Below you will find 11 crystals of space group P-4m2 that contain selenium. Their lattice parameter a, band gap and formation energy were calculated with LDA, and CP2K 2026.2 was the program used. Unlike the other columns, the mean atomic mass comes from the formula alone, not from the calculations.

| crystal | a (Å) | band gap (eV) | formation energy (eV/atom) | mean atomic mass (u) |
|---|---|---|---|---|
| Hg4Te3Se | 4.5209 | 0.000 | -0.1516 | 158.02 |
| Cd4Te3Se | 4.4981 | 0.499 | -0.4009 | 113.93 |
| HgPbSe2 | 4.4792 | 0.000 | -0.1587 | 141.43 |
| Mg4Te3Se | 4.4621 | 2.009 | -0.8961 | 69.87 |
| HgSnSe2 | 4.4362 | 0.000 | -0.0706 | 119.31 |
| HgCdSe2 | 4.2920 | 0.000 | -0.3612 | 117.74 |
| MgHgSe2 | 4.2827 | 0.462 | -0.6676 | 95.71 |
| Zn4Te3Se | 4.1938 | 1.126 | -0.4730 | 90.41 |
| InAgSe2 | 4.1861 | 0.000 | -0.3520 | 95.16 |
| ZnSnSe2 | 4.1189 | 0.000 | -0.2675 | 85.51 |
| Zn3CdSe4 | 4.0174 | 0.896 | -0.6364 | 78.05 |

The largest lattice parameter a belongs to Hg4Te3Se, at 4.5209 Å. At the other end sits Zn3CdSe4, whose lattice parameter a of 4.0174 Å is the smallest in the table. As a general pattern, the mean atomic mass tends to be higher where the lattice parameter a is larger. Some crystals may not follow it. Exceptions do occur, such as Mg4Te3Se compared with InAgSe2. With 4.4621 Å against 4.1861 Å, Mg4Te3Se has the larger lattice parameter a, but its mean atomic mass (69.87 u) is lower than that of InAgSe2 (95.16 u). Look at HgPbSe2 next to Mg4Te3Se. Both have about the same lattice parameter a (4.4792 Å against 4.4621 Å), but the mean atomic mass is 141.43 u for HgPbSe2 and 69.87 u for Mg4Te3Se.